# Calculated mean nearest-neighbour distance and density of crystals that contain oxygen

Using PBE+D3(BJ) in CP2K 2026.2, I worked out the mean nearest-neighbour distance and density for 10 crystals that contain oxygen, and these calculated values make up the table below.

| crystal | structure | mean nearest-neighbour distance (Å) | density (g/cm³) |
|---|---|---|---|
| CaZnC2O6 | R-3 | 1.4878 | 3.428 |
| Bi2O3 | P-3m1 | 2.4198 | 9.796 |
| SrCuBiO3 | Cmcm | 2.2191 | 7.456 |
| CdSnO3 | Cm | 2.1087 | 7.097 |
| BaInBO3F2 | P-62c | 1.8620 | 5.249 |
| GeO2 | P3_221 | 1.7607 | 4.222 |
| Na6BrClO2 | P4/mmm | 2.4285 | 2.588 |
| GaInO3 | P6_3/mmc | 2.0131 | 6.460 |
| Ba2SO | R-3m | 2.9421 | 4.967 |
| K3BrO | Pm-3m | 2.8070 | 2.541 |

Bi2O3 comes out with the highest density in the table, 9.796 g/cm³, whilst K3BrO has the lowest density, 2.541 g/cm³. In this table there is no clear relationship between the mean nearest-neighbour distance and the density. With nearly equal mean nearest-neighbour distance, 2.4198 Å for Bi2O3 and 2.4285 Å for Na6BrClO2, the two crystals still have a clearly different density, 9.796 g/cm³ and 2.588 g/cm³.